**Films with (010) faces and their calculated band gap, electron affinity and ionisation energy**

For 9 films with (010) faces, I computed the band gap, electron affinity and ionisation energy with CP2K 2026.2 at the PBE+D3(BJ) level, and the results are collected in the following table. The crystal structures were relaxed beforehand with a different method, PBE.

```
crystal          crystal structure    film  band gap (eV)  electron affinity (eV)  ionisation energy (eV)
Mg2ZnO3(010)                  C2/m  13.6 Å           1.53                     3.7                   5.278
MgSiN2(010)                 Pna2_1  13.0 Å           3.01                     2.6                   5.610
Mg3Zn2O5(010)                 Immm   8.6 Å           2.37                     2.8                   5.192
La4S5O(010)                     Cm   4.3 Å           2.35                     2.7                   5.070
SiO2(010)                       Cc   4.4 Å           5.28                     3.0                   8.259
Al3SbAsP(010)                 Imm2   8.2 Å           0.74                     4.3                   5.032
Ga2InSb3(010)                 Imm2  20.2 Å           0.25                     4.2                   4.439
Ga3AlAs4(010)                   Cm   8.1 Å           1.44                     3.9                   5.289
CdHg4TeSe4(010)               Imm2   4.5 Å           1.08                     4.2                   5.313
```

Among these crystals, the band gap reaches its maximum of 5.28 eV for SiO2(010) and its minimum of 0.25 eV for Ga2InSb3(010). The table shows a general trend of smaller band gaps in crystals with larger electron affinities. Compared with La4S5O(010), SiO2(010) has a larger electron affinity, 3.0 eV against 2.7 eV. Its band gap, however, is larger: 5.28 eV for SiO2(010) and 2.35 eV for La4S5O(010). The mean band gap is 2.88 eV for the 4 crystals that contain oxygen and 1.30 eV for the others.